## Table of net spin moment per atom, density of states near the Fermi level and Fermi velocity for crystals that contain copper

For 9 crystals that contain copper, I calculated the net spin moment per atom, density of states near the Fermi level and Fermi velocity with WC in SIESTA, and the results are in the table below. Before these calculations, I relaxed the structures with PBEsol. As for the mean atomic mass, that is taken from the formula rather than calculated.

```
crystal	net moment per atom (μB)	mean atomic mass (u)	DOS within 0.2 eV of the Fermi level (states/eV per atom)	mean Fermi velocity (×10⁵ m/s)
GaCuO2 (P3m1)	0.0	41	0.4	1.2
MnCu2Sb (Heusler)	1.0	76	0.4	4.5
FeCu (R-3m)	1.2	60	0.8	3.9
CoNi2Cu (R3m)	0.7	60	1.0	3.0
NiCu (C2/m)	0.1	61	1.0	2.4
CoNi2Cu (Pmm2)	0.7	60	1.1	2.5
Ni2CuRu (R3m)	0.2	71	1.3	2.6
Co2Cu (P4/mmm)	1.2	60	1.4	2.5
NiCu2Ru (P4/mmm)	0.4	72	1.4	2.1
```

Of all the crystals here, MnCu2Sb has the highest Fermi velocity (4.5 ×10⁵ m/s) and GaCuO2 the lowest (1.2 ×10⁵ m/s). Broadly speaking, a crystal with a larger net spin moment per atom also has a higher Fermi velocity, but the pattern is not strict. Against this, Co2Cu has a larger net spin moment per atom than CoNi2Cu (R3m) (1.2 μB against 0.7 μB), while its Fermi velocity is lower: 2.5 ×10⁵ m/s against 3.0 ×10⁵ m/s.